Below are 9 crystals that contain tin with their band gaps, calculated with rSCAN using GPAW 26.7.0. The geometries used here had been relaxed with PBE first. The mean atomic mass comes straight from the formula, not from the calculations.

```
crystal    structure  mean atomic mass (u)  band gap (eV)
Si3Sn            R3m                    51          0.358
KScSn2O6        Pmm2                    42          2.001
ZrGeSn2O8        I-4                    44          2.469
SnTe2          Fd-3m                   125          0.000
Cu6SiSn         Pmm2                    66          0.000
GeSnO4          Cmmm                    43          1.216
NaSnBr2Cl     P4/mmm                    67          0.653
ZnIn4SnN6         Cm                    61          0.000
SiSn3O8         Immm                    43          1.834
```

- The mean band gap is 1.880 eV among the 4 crystals that contain oxygen and 0.202 eV among the others.
- Ordering the crystals by rising mean atomic mass puts them roughly in order of falling band gap.
- Compare NaSnBr2Cl and ZnIn4SnN6. The mean atomic mass is 67 u for NaSnBr2Cl and 61 u for ZnIn4SnN6, so NaSnBr2Cl has the higher mean atomic mass. Still, its band gap of 0.653 eV is larger than the 0.000 eV of ZnIn4SnN6.